Calculated longitudinal speed of sound, transverse speed of sound, elastic constant C12 and elastic constant C11 for crystals of space group I-4

The table covers 17 crystals of space group I-4. For each one it lists the longitudinal speed of sound, transverse speed of sound, elastic constant C12 and elastic constant C11, as calculated in UPET with PET-MAD-S 1.6.

```
crystal     longitudinal speed of sound (km/s)  transverse speed of sound (km/s)  C12 (GPa)  C11 (GPa)
BPO4                                       7.2                               4.8        -38        148
LiAl2AgTe4                                 3.5                               1.9         29         50
Cd5Te4Se                                   3.2                               1.5         30         54
AlGaCuSe4                                  3.7                               2.0         33         54
LiAl2AgSe4                                 4.1                               2.2         34         64
MgCu2PbTe4                                 3.2                               1.5         37         53
GaIn4As5                                   4.1                               2.3         37         87
Be2SiSnSb4                                 4.5                               2.6         40         88
LiAl2AgS4                                  5.3                               2.7         41         75
AlGaCu2Te4                                 3.9                               2.0         42         71
AlGaAg2Se4                                 3.8                               1.8         47         73
MgCd4S5                                    4.4                               1.9         49         77
BeAg2SnS4                                  4.3                               2.1         54         82
BeAg2GeS4                                  4.6                               2.2         55         90
AlGaAg2S4                                  4.6                               2.2         55         84
BaW2PbO8                                   3.5                               1.5         72         96
HfGe2SnO8                                  6.5                               3.3        186        415
```

In most cases, going to a crystal with a higher longitudinal speed of sound also brings a higher elastic constant C11. The tendency does not hold everywhere. Take LiAl2AgS4 and BaW2PbO8: LiAl2AgS4 has the higher longitudinal speed of sound, 5.3 km/s against 3.5 km/s, but its elastic constant C11 of 75 GPa is lower than the 96 GPa of BaW2PbO8.

The elastic constant C11 runs from 50 GPa for LiAl2AgTe4 up to 415 GPa for HfGe2SnO8. If we split the table, the 3 crystals that contain oxygen average 220 GPa in elastic constant C11, and the rest average 72 GPa. Going down a group changes one element at a time in LiAl2AgS4 75 GPa, LiAl2AgSe4 64 GPa, LiAl2AgTe4 50 GPa, and the elastic constant C11 decreases at every step.

It is worth remembering that these calculations do not settle whether the crystals can be made. Several of them may exist only on paper.